Elastic constant C12, longitudinal speed of sound and effective hole mass of crystals of four elements

For 11 crystals of four elements, elastic constant C12, longitudinal speed of sound and effective hole mass were calculated with PBEsol using SIESTA. The results are given below.

| crystal | C12 (GPa) | longitudinal speed of sound (km/s) | hole mass (mₑ) |
|---|---|---|---|
| BaSrZr2O6 (Fm-3m) | 76 | 7.12 | 1.2 |
| Ba2TiPbO6 (Fm-3m) | 83 | 6.05 | 1.2 |
| Al3CuP2Se2 (P-4m2) | 39 | 5.88 | 0.5 |
| LaAlPbO4 (I4mm) | 97 | 5.55 | 0.6 |
| Sr2LaTaO6 (R-3) | 117 | 5.39 | 2.8 |
| Al3CuAs2Se2 (P-4m2) | 34 | 5.21 | 0.4 |
| Sr2H2BrCl (P4mm) | 23 | 4.24 | 0.8 |
| ZnCdSeS (P3m1) | 49 | 4.05 | 0.3 |
| Cs2YAgCl6 (Fm-3m) | 21 | 3.49 | 0.8 |
| MgCdHgTe3 (P3m1) | 36 | 3.23 | 0.1 |
| NbCu3Te3Se (R3m) | 23 | 3.22 | 0.4 |

In general, where the elastic constant C12 is higher, the longitudinal speed of sound is higher too. Compare Sr2LaTaO6 (elastic constant C12 117 GPa, longitudinal speed of sound 5.39 km/s) with BaSrZr2O6 (elastic constant C12 76 GPa, longitudinal speed of sound 7.12 km/s). Here the crystal with the higher elastic constant C12 has the lower longitudinal speed of sound.

Of the crystals in the table, 4 contain oxygen. Their mean longitudinal speed of sound is 6.03 km/s, compared with 4.19 km/s for the others. Of all entries, BaSrZr2O6 has the highest longitudinal speed of sound, 7.12 km/s, and NbCu3Te3Se the lowest, 3.22 km/s.